Calculated band gaps for crystals that contain tin

Calculated with r2SCAN in VASP: band gaps of 11 crystals that contain tin. These calculations used structures already relaxed with rVV10. Mean atomic masses come from the formulas, not from the calculations.

| crystal | band gap (eV) | mean atomic mass (u) |
|---|---|---|
| Mo3GeSnC3 (P3m1) | 0.000 | 64.40 |
| MoSnSe4 (P-6m2) | 0.000 | 88.42 |
| WSn3Te8 (P-6m2) | 0.000 | 130.06 |
| MoSnTe4 (P-6m2) | 0.000 | 120.84 |
| Nb3GeSnC3 (P3m1) | 0.000 | 63.26 |
| Ge3SnTe2Se2 (Pm) | 0.651 | 93.72 |
| CdSnSeS (R3m) | 0.718 | 85.54 |
| HfSnSe2S2 (P3m1) | 0.951 | 86.54 |
| MgSn3O4 (Amm2) | 1.361 | 55.55 |
| MgGe2SnO4 (Amm2) | 1.565 | 44.03 |
| ZnSnO2 (P4mm) | 1.811 | 54.02 |

Mean band gap: 1.579 eV for the 3 crystals that contain oxygen, 0.290 eV for the others. Crystals with a larger band gap mostly have a lower mean atomic mass. Ge3SnTe2Se2 and Mo3GeSnC3 go against this. Ge3SnTe2Se2 has the larger band gap (0.651 eV against 0.000 eV), yet its mean atomic mass is higher: 93.72 u against 64.40 u.